The table below lists the surface energy and mean nearest-neighbour distance of 9 films with (11-20) faces that contain phosphorus, all calculated with MACE-MPA-0 in MACE.

```
crystal           crystal structure    film  surface energy (J/m²)  mean nearest-neighbour distance (Å)
GaP(11-20)                 wurtzite  11.6 Å                  0.667                                 2.35
AlGa2P3(11-20)                 P3m1   5.8 Å                  0.768                                 2.33
TaP(11-20)                  WC type   8.3 Å                  2.031                                 2.51
GaInP2(11-20)                  P3m1   8.1 Å                  0.517                                 2.40
Mg3P2(11-20)                  P-3m1  12.4 Å                  0.791                                 2.56
Al2AsP(11-20)                  P3m1   3.9 Å                  0.615                                 2.33
Ga2AsP(11-20)                   R3m  11.8 Å                  0.626                                 2.39
Hf4BiAsP2(11-20)              P-6m2   5.6 Å                  1.481                                 2.57
GaBP2(11-20)                    R3m   7.0 Å                  0.429                                 2.04
```

Sorting the table by surface energy reveals a broad trend: crystals with a higher surface energy mostly have a larger mean nearest-neighbour distance too. AlGa2P3(11-20) and GaInP2(11-20) do not fit the pattern. The surface energy of AlGa2P3(11-20), 0.768 J/m², is higher than that of GaInP2(11-20), 0.517 J/m², but its mean nearest-neighbour distance is smaller: 2.33 Å versus 2.40 Å. Of all the crystals listed, TaP(11-20) has the highest surface energy (2.031 J/m²) and GaBP2(11-20) the lowest surface energy (0.429 J/m²).